**Minimum direct gap and effective hole mass for crystals of two elements**

Listed: minimum direct gap and effective hole mass of 12 crystals of two elements. All values were calculated with PBEsol in FLEUR MaX-R8.1. Relaxation of the structures had been done with r2SCAN in advance.

| crystal | minimum direct gap (eV) | hole mass (mₑ) |
|---|---|---|
| GaAs (zinc blende) | 0.40 | 0.06 |
| PtS (P4_2/mmc) | 0.42 | 0.36 |
| Cu2O (Pn-3m) | 0.50 | 0.36 |
| ZnO (P4_2/mnm) | 0.72 | 0.38 |
| GeTe (R3m) | 0.73 | 0.23 |
| BAs (zinc blende) | 3.24 | 0.23 |
| SrO (rock salt) | 3.30 | 0.82 |
| BeTe (zinc blende) | 3.63 | 0.28 |
| RbI (rock salt) | 3.71 | 1.14 |
| KI (rock salt) | 3.79 | 1.04 |
| NaBr (rock salt) | 4.06 | 0.96 |
| Y2O3 (P-3m1) | 4.39 | 0.87 |

The minimum direct gap and the effective hole mass tend to increase together. Against the tendency, the effective hole mass of GeTe is smaller than that of PtS (0.23 mₑ against 0.36 mₑ), although GeTe has the larger minimum direct gap (0.73 eV against 0.42 eV).

RbI has the largest effective hole mass (1.14 mₑ) and GaAs the smallest effective hole mass (0.06 mₑ). A clear difference in the effective hole mass (0.23 mₑ against 0.82 mₑ) is found between BAs and SrO, despite almost equal minimum direct gaps (3.24 eV against 3.30 eV).